Below we give the density and lattice parameter a for 7 crystals of space group P3m1 that contain phosphorus, as calculated with rVV10 in VASP. The mean atomic mass does not come from the calculations but follows directly from the formula.

| crystal | density (g/cm³) | a (Å) | mean atomic mass (u) |
|---|---|---|---|
| Mn2PCl | 3.50 | 3.8995 | 44.1 |
| AlB2P3 | 2.54 | 3.2415 | 23.6 |
| TiPBr | 3.91 | 3.5807 | 52.9 |
| Bi5PTe3Se3 | 7.34 | 4.3263 | 141.3 |
| Al2PN | 2.66 | 3.5002 | 24.7 |
| AlGaSbP | 4.01 | 4.1626 | 62.4 |
| Ga2PN | 4.66 | 3.5742 | 46.1 |

A larger lattice parameter a mostly goes with a higher mean atomic mass in this set. Compared with TiPBr, Mn2PCl has a larger lattice parameter a (3.8995 Å against 3.5807 Å), yet a lower mean atomic mass (44.1 u against 52.9 u), contrary to the trend. Of all entries, Bi5PTe3Se3 shows the largest lattice parameter a, at 4.3263 Å, while AlB2P3 shows the smallest lattice parameter a, at 3.2415 Å.